**Table of crystals of space group P4/mmm with maximum zone-centre phonon frequency without LO shift and elastic constant C12**

Below are 15 crystals of space group P4/mmm. The columns give their maximum zone-centre phonon frequency without LO shift and elastic constant C12. These values come from PET-OMat-S calculations in UPET.

```
crystal     max. phonon at Γ, no LO shift (cm⁻¹)  C12 (GPa)
TaVP2                                     344.74      192.6
Al5PtW2                                   347.03      147.7
WTeO6                                     895.02       -4.7
ScAl2InN4                                 727.66       50.5
TiNbAl6                                   350.35       82.8
Sc2ZnPb                                   214.30       64.2
BaHfAl2O6                                 857.87      166.8
Al4CoNiIr2                                448.83      199.5
Al4Ni2CuAg                                318.15       57.1
Rh6SiGe                                   250.63      178.1
ReTcO6                                    847.76      234.2
CoCu3                                     265.44       19.3
YAl7N8                                    861.93       19.9
ReW2O9                                    906.64       27.6
HfTiC2                                    631.85      145.4
```

Knowing the elastic constant C12 does not help to predict the maximum zone-centre phonon frequency without LO shift for these crystals.